# Calculated substitution energy and maximum gap near the Fermi level of point defects in crystals that contain fluorine

Here 13 point defects in crystals that contain fluorine are compared by their substitution energy and maximum gap near the Fermi level, each value calculated with PBE as implemented in VASP.

```
crystal    crystal structure                      defect  substitution energy (eV)  max. gap near the Fermi level (eV)
KMgF3       cubic perovskite  Al-doped, cell of 35 atoms                     3.628                                 6.6
Cs2NaInF6              Fm-3m  Li-doped, cell of 40 atoms                     0.103                                 5.3
GaF3                    R-3c  Si-doped, cell of 32 atoms                    -0.272                                 4.2
Sc2H3F3                  R32  Cl-doped, cell of 32 atoms                     2.750                                 3.2
K2MgZnF6               Fm-3m  Na-doped, cell of 30 atoms                     0.540                                 5.4
AlF3                    Cmcm  Cd-doped, cell of 24 atoms                     9.056                                 6.4
LiAgF2                 I-42d  Zn-doped, cell of 32 atoms                     2.336                                 1.3
CsCdF3      cubic perovskite  Rb-doped, cell of 40 atoms                     0.046                                 3.2
KCaCO3F                P-6m2  Na-doped, cell of 28 atoms                     0.399                                 4.3
NaF                rock salt  Hg-doped, cell of 32 atoms                     4.557                                 3.2
LiHF2                   R-3m   S-doped, cell of 32 atoms                     6.331                                 4.8
CaAlF5                  C2/c  Ge-doped, cell of 28 atoms                     6.382                                 3.3
KZnF3       cubic perovskite  Cd-doped, cell of 40 atoms                     0.723                                 3.5
```

Comparing maximum gap near the Fermi level with substitution energy row by row, no consistent pattern appears. At the top of the range stands Al-doped KMgF3, with a maximum gap near the Fermi level of 6.6 eV. At the bottom stands Zn-doped LiAgF2, with 1.3 eV. For these neutral defects, the energies correspond to exchanging atoms with the pure elements.